**Results for sheets that contain iodine, maximum atomic spin moment, mean nearest-neighbour distance and band gap**

For 6 sheets that contain iodine, I calculated maximum atomic spin moment, mean nearest-neighbour distance and band gap with LDA in CP2K, and the table collects them.

\begin{tabular}{lrrrr}
\hline
crystal & form & max. spin moment of an atom (μB) & mean nearest-neighbour distance (Å) & band gap (eV) \\
\hline
Cr2I2Br3Cl & single layer & 3.20 & 2.459 & 1.269 \\
Cr2I3Br3 & single layer & 3.25 & 2.550 & 1.219 \\
Cr2IBr3Cl2 & single layer & 3.16 & 2.409 & 1.317 \\
Cr2SbIBr2 & single layer & 3.73 & 2.551 & 0.000 \\
MnI2 & 2 layers & 4.71 & 2.841 & 0.941 \\
CrI3 & single layer & 3.30 & 2.679 & 1.152 \\
\hline
\end{tabular}

For Cr2IBr3Cl2 the maximum atomic spin moment is 3.16 μB, the smallest in the set, whereas MnI2 reaches 4.71 μB, the largest. There is a tendency for mean nearest-neighbour distance and maximum atomic spin moment to rise together: where the mean nearest-neighbour distance is larger, the maximum atomic spin moment is usually larger too. An exception shows up with CrI3, whose mean nearest-neighbour distance of 2.679 Å is larger than that of Cr2SbIBr2 (2.551 Å). Its maximum atomic spin moment, 3.30 μB, is nonetheless smaller than the 3.73 μB of Cr2SbIBr2.